In this section we look at 13 crystals that contain selenium, whose effective electron mass, minimum direct gap and volume per atom were calculated with rVV10 in the unnamed code and are given in the table below.

```
crystal      structure  electron mass (mₑ)  minimum direct gap (eV)  volume per atom (Å³)
Ga4Se3S             Cm                0.10                    0.524                  24.8
Sn2SeS          Pmn2_1                0.19                    0.972                  27.5
Al2Se5            C2/m                0.23                    1.397                  25.7
W4Te7Se             Pm                0.56                    0.776                  26.0
WMo3Te4Se4        Imm2                0.56                    0.929                  24.0
Bi4Se3S3            Pm                0.57                    1.064                  27.8
WTeSe               Cm                0.59                    0.877                  24.0
Mo4Te7Se            Pm                0.64                    0.781                  26.0
Pb3SeO6           Cmcm                0.65                    1.676                  19.5
TiSn3Se3S5        P3m1                0.73                    0.368                  23.9
La2SeCl2F2        R-3m                0.88                    2.482                  22.9
H2SeC10O2F4        P-1                1.07                    2.669                  11.7
PdPtSe4O10         P-1                2.15                    0.672                  14.8
```

The table suggests that the effective electron mass generally runs against the volume per atom: crystals whose volume per atom is larger mostly have an effective electron mass that is smaller. Looking closely, Bi4Se3S3 and Ga4Se3S do not fit the pattern. The volume per atom is 27.8 Å³ for Bi4Se3S3 and 24.8 Å³ for Ga4Se3S, while the effective electron mass is 0.57 mₑ for Bi4Se3S3 and 0.10 mₑ for Ga4Se3S, so the effective electron mass of Bi4Se3S3 is larger. The effective electron mass is largest for PdPtSe4O10, where it reaches 2.15 mₑ, and smallest for Ga4Se3S, where it comes to 0.10 mₑ.